For this sheet I ran r2SCAN calculations in the unnamed plane-wave code on 10 crystals that contain lithium. The table gives the resulting electronic permittivity, density and volume per atom.

```
crystal                electronic relative permittivity  density (g/cm³)  volume per atom (Å³)
LiI (rock salt)                                   3.807            4.077                  27.3
Li2Ga2SeS3 (C2)                                   4.769            3.283                  20.8
Li2SiO3 (Cmc2_1)                                  2.562            2.553                   9.8
NaLi2Bi3S6 (C2/m)                                 8.257            5.296                  22.4
LiBr (rock salt)                                  3.216            3.504                  20.6
Li3PO4 (Pmn2_1)                                   2.443            2.509                   9.6
RbLiSe (half-Heusler)                             3.530            2.846                  33.3
NaLi3H4 (Pm-3m)                                   3.445            1.018                   9.7
LiTaCu2S4 (P-42m)                                 4.582            4.031                  22.8
Li2TaNbO6 (R-3)                                   5.291            6.021                  10.6
```

Among these crystals, the electronic permittivity of NaLi2Bi3S6 is highest, at 8.257, while that of Li3PO4 is lowest, at 2.443. In most cases, the crystal with the higher electronic permittivity also has the higher density. One counterexample is Li2Ga2SeS3 compared with LiI. Its electronic permittivity is higher (4.769 versus 3.807), while its density is lower (3.283 g/cm³ versus 4.077 g/cm³). The 3 crystals that contain sulfur have a mean electronic permittivity of 5.869. For the others the mean is 3.471. These results say nothing about whether each crystal can be made. A few exist only on paper.